The table lists the mean nearest-neighbour distance, surface energy and work function of 12 films with (10-10) faces. We calculate all values with PBE in GPAW 26.7.0.

```
crystal          crystal structure    film  mean nearest-neighbour distance (Å)  surface energy (J/m²)  work function (eV)
Pt2B(10-10)               P6_3/mmc   5.1 Å                                2.070                    1.1                 5.6
K(10-10)                  P6_3/mmc   8.2 Å                                4.614                    0.1                 2.4
Al(10-10)                      hcp  14.8 Å                                2.844                    0.8                 4.2
Hf3As2S3(10-10)              P-62m  12.4 Å                                2.493                    1.3                 4.4
V2AlC(10-10)              P6_3/mmc   5.0 Å                                2.165                    2.8                 4.3
AlGa(10-10)                   R-3m   5.0 Å                                2.648                    0.6                 4.2
PtTe2(10-10)             CdI2 type  10.5 Å                                2.672                    0.5                 4.9
TaN(10-10)               NiAs type   5.1 Å                                2.142                    2.1                 4.4
GaInBiI(10-10)              P6_3mc   8.8 Å                                2.953                    0.1                 4.5
GaSe(10-10)              NiAs type  13.1 Å                                2.709                    0.3                 4.8
Li3YBi2(10-10)               P-3m1  12.1 Å                                2.859                    0.8                 3.7
CuAuGe2(10-10)               P-3m1  13.7 Å                                2.541                    0.6                 4.6
```

The surface energy and the mean nearest-neighbour distance mostly move in opposite directions: a higher surface energy usually comes with a smaller mean nearest-neighbour distance. Compared with PtTe2(10-10), Li3YBi2(10-10) goes against the trend. It has a higher surface energy, 0.8 J/m² instead of 0.5 J/m², and still its mean nearest-neighbour distance of 2.859 Å is larger than the 2.672 Å of PtTe2(10-10). We find a further exception in Al(10-10) and AlGa(10-10). Although Al(10-10) has the higher surface energy (0.8 J/m² for Al(10-10), 0.6 J/m² for AlGa(10-10)), its mean nearest-neighbour distance of 2.844 Å is larger than the 2.648 Å of AlGa(10-10). For the surface energy, we find a mean of 0.3 J/m² among the 3 crystals that contain gallium and a mean of 1.1 J/m² among the others.